### Point defects in crystals that contain lanthanum: defect formation energy, maximum shift of a host atom and outward shift of the neighbours

We calculate the defect formation energy, maximum shift of a host atom and outward shift of the neighbours of 12 point defects in crystals that contain lanthanum with r2SCAN, using VASP 6.6.1, and collect the values in the table below.

| crystal | crystal structure | defect | defect formation energy (eV) | max. shift of a host atom (Å) | mean outward shift of neighbours (Å) |
|---|---|---|---|---|---|
| LaTlSe2 | R-3m | La vacancy, cell of 27 atoms | 8.6 | 0.305 | 0.30 |
| KLaTi2O6 | P4/mmm | Ti vacancy, cell of 39 atoms | 15.8 | 0.230 | 0.11 |
| LaCl3 | P6_3/m | La vacancy, cell of 23 atoms | 14.2 | 0.202 | 0.07 |
| LaRh3B2 | P6/mmm | Rh vacancy, cell of 35 atoms | 2.9 | 0.104 | 0.04 |
| LaC2 | I4/mmm | La vacancy, cell of 23 atoms | 4.0 | 0.097 | 0.08 |
| LaAgSb2 | P4/nmm | Ag vacancy, cell of 31 atoms | 0.9 | 0.087 | -0.03 |
| La2LuY3O9 | P3m1 | O vacancy (site 8 of 9), cell of 44 atoms | 7.0 | 0.074 | 0.01 |
| LaMg2 | cubic Laves | La vacancy, cell of 23 atoms | 2.2 | 0.057 | 0.01 |
| LaNi2Si | R-3m | Si vacancy, cell of 31 atoms | 3.6 | 0.040 | -0.04 |
| LaOs4As12 | Im-3 | Os vacancy, cell of 33 atoms | 2.9 | 0.032 | -0.01 |
| LaB6 | Pm-3m | B vacancy, cell of 27 atoms | 2.8 | 0.029 | -0.01 |
| La4BiSb3 | Pm-3m | Bi-on-Sb antisite, cell of 32 atoms | 0.4 | 0.024 | 0.02 |

The table shows a general tendency for the outward shift of the neighbours to increase along with the maximum shift of a host atom, although not in every case. Compared with the Bi-on-Sb antisite in La4BiSb3, the Ag vacancy in LaAgSb2 has a larger maximum shift of a host atom, 0.087 Å against 0.024 Å, but an outward shift of the neighbours that is smaller, -0.03 Å against 0.02 Å. The outward shift of the neighbours is largest for the La vacancy in LaTlSe2, at 0.30 Å, and smallest for the Si vacancy in LaNi2Si, at -0.04 Å. Each defect is neutral, and its energy counts the atoms it adds or removes against the pure elements.